Below are 18 crystals of space group I-4m2. For each one, the table shows the volume per atom and Fermi velocity that come out of our PBE calculations in CP2K. Volumes from PBE are usually slightly larger than the measured ones, so the densities end up slightly low.

| crystal | volume per atom (Å³) | mean Fermi velocity (×10⁵ m/s) |
|---|---|---|
| GaIn | 24.6 | 12.61 |
| GeSn | 24.3 | 11.94 |
| SiPb | 24.7 | 11.67 |
| GePb | 26.7 | 11.32 |
| GaSi | 17.3 | 11.31 |
| GaGe | 19.5 | 10.70 |
| SnBi | 32.1 | 10.51 |
| InSi | 21.8 | 10.12 |
| PdPtGe | 17.1 | 9.44 |
| PtSi | 15.9 | 7.37 |
| PdSiGe | 17.8 | 7.26 |
| PtGe | 17.6 | 7.15 |
| TaGe | 18.2 | 5.95 |
| NiPtSi | 14.3 | 5.39 |
| TaAl2Ru | 15.4 | 4.46 |
| NbAl2Ru | 15.3 | 3.73 |
| NbAl2Ir | 15.5 | 3.29 |
| NbAl2Co | 14.5 | 2.68 |

- The Fermi velocity runs from 2.68 ×10⁵ m/s for NbAl2Co up to 12.61 ×10⁵ m/s for GaIn.
- If we compare any two crystals, the one with the higher Fermi velocity most often has the larger volume per atom as well.
- Compare GeSn with SnBi. With 11.94 ×10⁵ m/s against 10.51 ×10⁵ m/s, GeSn has the higher Fermi velocity, yet its volume per atom of 24.3 Å³ comes out smaller than the 32.1 Å³ we find for SnBi.